Calculated gap between filled and empty levels and maximum atomic spin moment of point defects in crystals that contain germanium

For 8 point defects in crystals that contain germanium, the gap between filled and empty levels and maximum atomic spin moment listed here were calculated with TASK, using GPAW. The crystal structures had been relaxed with PBE before these calculations.

```json
[
  {"crystal": "Ge5SnN8", "crystal structure": "R-3m", "defect": "20% Ga", "gap between filled and empty levels (eV)": 0.00, "max. spin moment of an atom (μB)": 0.090},
  {"crystal": "TiGeSn2Se8", "crystal structure": "P-4", "defect": "In-doped, cell of 24 atoms", "gap between filled and empty levels (eV)": 0.00, "max. spin moment of an atom (μB)": 0.076},
  {"crystal": "Hf3GeO8", "crystal structure": "P-43m", "defect": "F interstitial, cell of 25 atoms", "gap between filled and empty levels (eV)": 0.00, "max. spin moment of an atom (μB)": 0.085},
  {"crystal": "ZnGeO3", "crystal structure": "R-3", "defect": "25% Ga", "gap between filled and empty levels (eV)": 0.00, "max. spin moment of an atom (μB)": 0.104},
  {"crystal": "GeSeS", "crystal structure": "Cc", "defect": "25% Ga", "gap between filled and empty levels (eV)": 0.31, "max. spin moment of an atom (μB)": 0.228},
  {"crystal": "Si4GeC5", "crystal structure": "I-4m2", "defect": "C interstitial, cell of 51 atoms", "gap between filled and empty levels (eV)": 0.32, "max. spin moment of an atom (μB)": 0.265},
  {"crystal": "GeSe2", "crystal structure": "I-42d", "defect": "Cl-doped, cell of 24 atoms", "gap between filled and empty levels (eV)": 0.64, "max. spin moment of an atom (μB)": 0.107},
  {"crystal": "HfGeO4", "crystal structure": "I4_1/a", "defect": "V-doped, cell of 24 atoms", "gap between filled and empty levels (eV)": 0.92, "max. spin moment of an atom (μB)": 1.194}
]
```

Broadly, the maximum atomic spin moment and the gap between filled and empty levels move in the same direction: the larger the one, the larger the other, with some exceptions. One exception is GeSeS with 25% Ga: its maximum atomic spin moment is larger than that of Cl-doped GeSe2 (0.228 μB against 0.107 μB), yet its gap between filled and empty levels, 0.31 eV, is smaller than that of Cl-doped GeSe2, 0.64 eV. Between In-doped TiGeSn2Se8 and V-doped HfGeO4 lies the full spread in maximum atomic spin moment, from 0.076 μB to 1.194 μB.